### Crystals that contain caesium and their band gaps

This table covers 14 crystals that contain caesium. Their band gaps were calculated with TPSS using Quantum ESPRESSO 7.5. All structures were first relaxed with PBEsol. Unlike the other columns, the mean atomic mass requires no calculation beyond the formula.

```json
[
  {"crystal": "CsBrF6", "structure": "R-3", "mean atomic mass (u)": 40.85, "band gap (eV)": 4.2},
  {"crystal": "CsAlO2", "structure": "Fd-3m", "mean atomic mass (u)": 47.97, "band gap (eV)": 4.7},
  {"crystal": "CsTiCuN2", "structure": "P-4m2", "mean atomic mass (u)": 54.47, "band gap (eV)": 0.6},
  {"crystal": "CsAlS2", "structure": "Fd-3m", "mean atomic mass (u)": 56.00, "band gap (eV)": 2.4},
  {"crystal": "Cs2RuCl6", "structure": "Fm-3m", "mean atomic mass (u)": 64.40, "band gap (eV)": 0.0},
  {"crystal": "CsCdCl3", "structure": "cubic perovskite", "mean atomic mass (u)": 70.33, "band gap (eV)": 2.1},
  {"crystal": "Cs6ZnCoCl10", "structure": "I-42m", "mean atomic mass (u)": 70.90, "band gap (eV)": 1.9},
  {"crystal": "Cs6BrCl5", "structure": "Cmmm", "mean atomic mass (u)": 87.88, "band gap (eV)": 5.2},
  {"crystal": "Cs3BrCl2", "structure": "P-3m1", "mean atomic mass (u)": 91.59, "band gap (eV)": 5.2},
  {"crystal": "Cs4PF", "structure": "Pmn2_1", "mean atomic mass (u)": 96.94, "band gap (eV)": 0.0},
  {"crystal": "CsBr", "structure": "CsCl type", "mean atomic mass (u)": 106.41, "band gap (eV)": 4.9},
  {"crystal": "Cs3I2Br", "structure": "C2/m", "mean atomic mass (u)": 122.07, "band gap (eV)": 4.3},
  {"crystal": "Cs4Au6S5", "structure": "P31m", "mean atomic mass (u)": 124.92, "band gap (eV)": 2.4},
  {"crystal": "CsI", "structure": "CsCl type", "mean atomic mass (u)": 129.91, "band gap (eV)": 4.3}
]
```

The 5 crystals that contain bromine have a mean band gap of 4.8 eV. The others average 2.0 eV. No clear relation between band gap and mean atomic mass appears in this table.